## Static permittivity, effective electron mass and refractive index computed for crystals of four elements

The table below gives the static permittivity, effective electron mass and refractive index of 6 crystals of four elements. All values come from PBE+D3(BJ) calculations carried out in VASP.

| crystal | static relative permittivity | electron mass (mₑ) | long-wavelength refractive index |
|---|---|---|---|
| BiSbBr2O2 (Imma) | 58 | 0.394 | 2.636 |
| Bi2IBrO2 (P4mm) | 42 | 0.381 | 2.702 |
| Bi4BrCl3O4 (I4mm) | 42 | 0.394 | 2.509 |
| LiBiBr2Cl2 (Cmmm) | 19 | 0.584 | 2.107 |
| AlB3PN3 (Pmm2) | 10 | 0.478 | 2.591 |
| LiAsNF (R3m) | 10 | 0.634 | 2.302 |

As a rule, though not without exception, the crystals with the higher refractive index show the smaller effective electron mass. AlB3PN3 and Bi4BrCl3O4 depart from the trend. With a refractive index of 2.591, AlB3PN3 exceeds Bi4BrCl3O4 (2.509), yet the effective electron mass of AlB3PN3, 0.478 mₑ, is larger than that of Bi4BrCl3O4, 0.394 mₑ.